For 14 films that contain oxygen, this entry gives band gap, electron affinity and surface energy as obtained from PBEsol calculations in Quantum ESPRESSO.

```
crystal         crystal structure    film  band gap (eV)  electron affinity (eV)  surface energy (J/m²)
MnO2(001)                    Pnma   9.3 Å            0.3                    6.09                   0.72
ZnO(001)                rock salt  14.9 Å            0.8                    4.36                   0.75
SnSiO4(100)                Pmn2_1   5.9 Å            1.4                    6.14                   0.94
ZnSnO3(001)                  C2/m  11.8 Å            1.6                    6.16                   0.68
LiMnPO4(100)                  I-4   9.7 Å            1.6                    3.86                   0.62
KSbO3(11-20)                  R-3   8.1 Å            2.3                    4.08                   0.71
ScGaO3(001)                  Pnma   5.0 Å            3.0                    3.61                   1.50
LiAlO2(11-20)                R-3m   9.8 Å            3.5                    2.28                   2.20
ZrO2(010)                    Pnma   5.1 Å            3.6                    2.19                   1.66
LaScO3(100)                  Pnma  11.5 Å            3.6                    2.03                   1.15
Sr2ZrHfO6(100)               I4/m   5.7 Å            3.7                    1.65                   1.11
SrSO3(010)                 P2_1/m  10.5 Å            3.9                    2.00                   0.57
HfSiO4(100)                P4/nbm   7.5 Å            4.1                    3.46                   0.94
Li2CO3(001)                  C2/c  11.2 Å            5.0                    1.06                   0.20
```

- Of the crystals listed, Li2CO3(001) has the largest band gap, 5.0 eV, and MnO2(001) the smallest, 0.3 eV.
- A larger electron affinity goes, on the whole, with a smaller band gap.
- HfSiO4(100) runs against this tendency: its electron affinity of 3.46 eV is larger than that of LaScO3(100) (2.03 eV), yet its band gap, 4.1 eV, is larger than the 3.6 eV of LaScO3(100).
- A further exception is ZnSnO3(001): its electron affinity of 6.16 eV is larger than the 4.36 eV of ZnO(001), yet its band gap of 1.6 eV is larger than that of ZnO(001) (0.8 eV).